Density, volume per atom and formation energy computed for crystals of space group Amm2 that contain selenium

The table below lists the density, volume per atom and formation energy of 16 crystals of space group Amm2 that contain selenium, calculated with PBEsol in VASP 6.6.1.

```
crystal,density (g/cm³),volume per atom (Å³),formation energy (eV/atom)
Sn5PbSe2S4,6.038,24.91,-0.4538
Sn2Pb6Te5Se3,7.900,30.95,-0.4035
MgHg3Se2S2,6.648,26.48,-0.4530
KScPb2Se6,4.989,32.36,-0.6451
InSb3Se2O4,7.037,16.56,-1.0305
Cu4Hg2GeSnSe8,6.518,23.54,-0.2419
Cu6SbAsSe8,5.804,21.63,-0.0935
In2Ag2Te3Se,5.948,31.65,-0.1973
Cd3HgTeSeS2,5.984,28.05,-0.4155
TaNbSe5,5.762,27.53,-0.3750
CdHg3SeS3,7.051,26.18,-0.2758
Mg2Pb4TeSe4S,7.012,26.70,-0.6629
Pb10TeSe5S4,8.112,27.87,-0.5197
Cd3PbSe4,5.825,30.66,-0.4497
Cs2Y2Hg2SeS5,5.289,28.36,-1.3257
Zn4In2CuAgSe8,5.595,24.01,-0.5149
```

Among the crystals considered, Cu6SbAsSe8 has the highest formation energy (-0.0935 eV/atom) and Cs2Y2Hg2SeS5 the lowest (-1.3257 eV/atom). We find no systematic dependence of the volume per atom on the formation energy among these crystals. Separating the 3 crystals that contain copper from the others gives mean values of the formation energy of -0.2834 eV/atom and -0.5544 eV/atom, respectively.